Films that contain oxygen, calculated minimum direct gap, ionisation energy and electron affinity

This table holds calculated minimum direct gap, ionisation energy and electron affinity for 6 films that contain oxygen. The method was r2SCAN+D3(BJ), and the program was VASP 6.6.1. Geometry relaxation was done separately, using PBEsol.

| crystal | crystal structure | film | minimum direct gap (eV) | ionisation energy (eV) | electron affinity (eV) |
|---|---|---|---|---|---|
| CdO(11-20) | wurtzite | 7.3 Å | 1.043 | 6.11 | 5.1 |
| GeO2(0001) | P3_221 | 9.5 Å | 4.067 | 8.67 | 4.7 |
| InCuO2(11-20) | P6_3/mmc | 8.3 Å | 0.496 | 4.56 | 4.1 |
| BiSbTeO2(101) | – | 8 Å, Sb at the surface | 1.432 | 4.99 | 3.7 |
| Bi2SO2(101) | I4/mmm | 7.3 Å | 2.410 | 5.05 | 2.6 |
| SiO2(100) | P4_32_12 | 5.0 Å | 6.551 | 8.95 | 2.4 |

Of all entries, SiO2(100) shows the largest minimum direct gap, 6.551 eV. At the other end is InCuO2(11-20), with 0.496 eV. A higher ionisation energy usually goes with a larger minimum direct gap in this table. CdO(11-20) goes against this. Its ionisation energy is higher than that of BiSbTeO2(101) (6.11 eV against 4.99 eV). Yet its minimum direct gap is smaller (1.043 eV against 1.432 eV).